The table below lists the defect formation energy, maximum atomic spin moment and gap between filled and empty levels of 10 point defects in crystals that contain nitrogen. I calculated all values with PBEsol in the unnamed plane-wave code.

```
crystal,crystal structure,defect,defect formation energy (eV),max. spin moment of an atom (μB),gap between filled and empty levels (eV)
Ga3AlN4,Cm,"Ga vacancy (site 2 of 3), cell of 31 atoms",7.442,0.5,0.00
Si2GeN4,P1,"Si vacancy (site 8 of 8), cell of 27 atoms",11.952,0.6,0.00
Si3N4,I-43d,"N vacancy, cell of 55 atoms",5.502,0.0,0.00
Ga2InN3,Cm,"Ga vacancy (site 1 of 4), cell of 23 atoms",7.610,0.5,0.00
ZrHf2Si3N8,P1,"N vacancy (site 8 of 8), cell of 27 atoms",3.230,0.1,0.02
LiGe2N3,Cmc2_1,"N vacancy (3-fold site), cell of 35 atoms",3.103,0.1,0.09
SiGe5N8,I-4,"N interstitial, cell of 29 atoms",3.773,0.2,0.12
SrN6,Fddd,"N vacancy (2-fold site), cell of 55 atoms",0.920,0.1,0.13
AlN,wurtzite,"Al vacancy, +2.4% biaxial strain in the (0001) plane, cell of 47 atoms",6.491,0.4,0.42
Li2PNO2,Cmc2_1,"N interstitial, cell of 49 atoms",4.108,0.2,0.92
```

On the whole, defect formation energy rises with maximum atomic spin moment in this table, though not in every case. Not every pair fits. The defect formation energy of the N vacancy in ZrHf2Si3N8 is lower than that of the N vacancy in Si3N4 (3.230 eV against 5.502 eV), although the maximum atomic spin moment of the N vacancy in ZrHf2Si3N8 is larger (0.1 μB against 0.0 μB).

For the defect energies, the defects are neutral and any atom added or removed is exchanged with its pure element.